### Crystals of three elements: formation energy and mean nearest-neighbour distance

We calculated the formation energy and mean nearest-neighbour distance of 13 crystals of three elements with PBE, using CP2K 2026.2, and list them in the table. The mean atomic mass listed here follows from the formula and is not an outcome of the calculations.

| crystal | structure | formation energy (eV/atom) | mean atomic mass (u) | mean nearest-neighbour distance (Å) |
|---|---|---|---|---|
| Zr7N4O8 | P-1 | -2.7688 | 43 | 2.11 |
| ZrHfO4 | I4_1/a | -3.4908 | 56 | 2.05 |
| WPbO4 | I4_1/amd | -1.9347 | 76 | 1.92 |
| Al2GaCu2 | P3m1 | -0.1156 | 50 | 2.50 |
| Zr3HfSi8 | Amm2 | -0.6511 | 56 | 2.58 |
| LaPt2Si2 | I4/mmm | -0.9980 | 117 | 2.65 |
| CaGaSi3 | Fmm2 | -0.1072 | 39 | 2.64 |
| TiSi5C6 | P31m | -0.2014 | 22 | 1.90 |
| B5Sb3As8 | Pm | 0.2584 | 64 | 2.12 |
| ZrHfCu2 | Pmma | -0.1491 | 99 | 2.65 |
| TiAlC2 | P4/mmm | -0.0887 | 25 | 2.15 |
| Si3Ge5Sn2 | I-4m2 | 0.0867 | 68 | 2.52 |
| Sr4TeO3 | Pm-3m | -1.8998 | 66 | 2.90 |

Knowing the mean nearest-neighbour distance of one of these crystals tells us little about its formation energy. Of the crystals in the table, B5Sb3As8 has the highest formation energy, at 0.2584 eV/atom, while ZrHfO4 has the lowest, at -3.4908 eV/atom.